Calculated effective hole mass and mean nearest-neighbour distance of crystals that contain rubidium

The table below lists the effective hole mass and mean nearest-neighbour distance of 11 crystals that contain rubidium, all calculated with PBE in VASP.

```json
[
  {"crystal": "RbKPd3Te4", "structure": "Fdd2", "hole mass (mₑ)": 0.724, "mean nearest-neighbour distance (Å)": 2.9213},
  {"crystal": "RbK5S6", "structure": "Amm2", "hole mass (mₑ)": 2.131, "mean nearest-neighbour distance (Å)": 2.6825},
  {"crystal": "RbTlF4", "structure": "P4/mbm", "hole mass (mₑ)": 1.335, "mean nearest-neighbour distance (Å)": 2.3481},
  {"crystal": "RbAgS", "structure": "I4/mmm", "hole mass (mₑ)": 1.396, "mean nearest-neighbour distance (Å)": 2.6882},
  {"crystal": "Rb2Pd3Se4", "structure": "Fddd", "hole mass (mₑ)": 1.750, "mean nearest-neighbour distance (Å)": 2.7648},
  {"crystal": "Rb4MoSeS3", "structure": "R3m", "hole mass (mₑ)": 2.503, "mean nearest-neighbour distance (Å)": 2.8173},
  {"crystal": "CsRbLi4Br6", "structure": "C2/m", "hole mass (mₑ)": 0.979, "mean nearest-neighbour distance (Å)": 2.7588},
  {"crystal": "Rb2ZrWCl6", "structure": "P-3m1", "hole mass (mₑ)": 1.081, "mean nearest-neighbour distance (Å)": 2.7407},
  {"crystal": "RbBe2BO3F2", "structure": "R32", "hole mass (mₑ)": 2.654, "mean nearest-neighbour distance (Å)": 1.6236},
  {"crystal": "CsRbLu2Se4", "structure": "C2/m", "hole mass (mₑ)": 0.406, "mean nearest-neighbour distance (Å)": 3.0109},
  {"crystal": "Rb2SnPbCl6", "structure": "P4/mmm", "hole mass (mₑ)": 0.154, "mean nearest-neighbour distance (Å)": 3.0402}
]
```

Of all the crystals here, RbBe2BO3F2 has the largest effective hole mass (2.654 mₑ) and Rb2SnPbCl6 the smallest (0.154 mₑ). Look down the table and a trend appears: crystals whose effective hole mass is larger usually have a mean nearest-neighbour distance that is smaller. The trend does not hold for Rb4MoSeS3 and RbTlF4. With 2.503 mₑ against 1.335 mₑ, Rb4MoSeS3 is the one whose effective hole mass is larger, but its mean nearest-neighbour distance is larger (2.8173 Å against 2.3481 Å). Split the table in two. The 3 crystals that contain sulfur average 2.010 mₑ in effective hole mass, the others 1.135 mₑ. Keep in mind that some of these crystals exist only on paper, and calculations like these cannot show whether all of them can be made.